**Results for films with (010) faces: mean nearest-neighbour distance and work function**

The table lists the mean nearest-neighbour distance and work function of 15 films with (010) faces. I calculated all values with PBE in Quantum ESPRESSO.

<table>
<tr><th>crystal</th><th>crystal structure</th><th>film</th><th>mean nearest-neighbour distance (Å)</th><th>work function (eV)</th></tr>
<tr><td>ScInN2(010)</td><td>C2/m</td><td>8.2 Å</td><td>2.19</td><td>4.205</td></tr>
<tr><td>ZrTiSi4(010)</td><td>Amm2</td><td>5.4 Å</td><td>2.52</td><td>4.392</td></tr>
<tr><td>HfTi2CN2(010)</td><td>Immm</td><td>8.9 Å</td><td>2.12</td><td>2.980</td></tr>
<tr><td>WMoSi4(010)</td><td>–</td><td>8 Å, Si at the surface</td><td>2.54</td><td>4.431</td></tr>
<tr><td>In4Sn(010)</td><td>C2/m</td><td>3.6 Å</td><td>3.12</td><td>3.974</td></tr>
<tr><td>NbMo(010)</td><td>Cmmm</td><td>11.5 Å</td><td>2.74</td><td>4.505</td></tr>
<tr><td>TiNiGe(010)</td><td>Pnma</td><td>5.6 Å</td><td>2.42</td><td>4.508</td></tr>
<tr><td>ZrHfSi2(010)</td><td>P2_1/m</td><td>7.6 Å</td><td>2.55</td><td>3.558</td></tr>
<tr><td>Ge3Pb3S2O10(010)</td><td>–</td><td>10 Å, S at the surface</td><td>2.03</td><td>6.176</td></tr>
<tr><td>NiSi(010)</td><td>Pmmn</td><td>4.9 Å</td><td>2.32</td><td>4.609</td></tr>
<tr><td>FeCo(010)</td><td>P2_1/m</td><td>12.0 Å</td><td>2.41</td><td>4.827</td></tr>
<tr><td>TiNbB2(010)</td><td>Amm2</td><td>8.2 Å</td><td>2.05</td><td>3.888</td></tr>
<tr><td>Ta2WMo3(010)</td><td>Amm2</td><td>6.9 Å</td><td>2.73</td><td>4.747</td></tr>
<tr><td>NbV(010)</td><td>Cmmm</td><td>9.3 Å</td><td>2.65</td><td>4.530</td></tr>
<tr><td>ZnBe3O4(010)</td><td>Amm2</td><td>10.2 Å</td><td>1.63</td><td>4.616</td></tr>
</table>

The work function is largest for Ge3Pb3S2O10(010) (6.176 eV) and smallest for HfTi2CN2(010) (2.980 eV). I see no clear connection between the mean nearest-neighbour distance and the work function of these crystals. Although Ge3Pb3S2O10(010) and TiNbB2(010) match closely in mean nearest-neighbour distance (2.03 Å against 2.05 Å), their work function is clearly different (6.176 eV against 3.888 eV).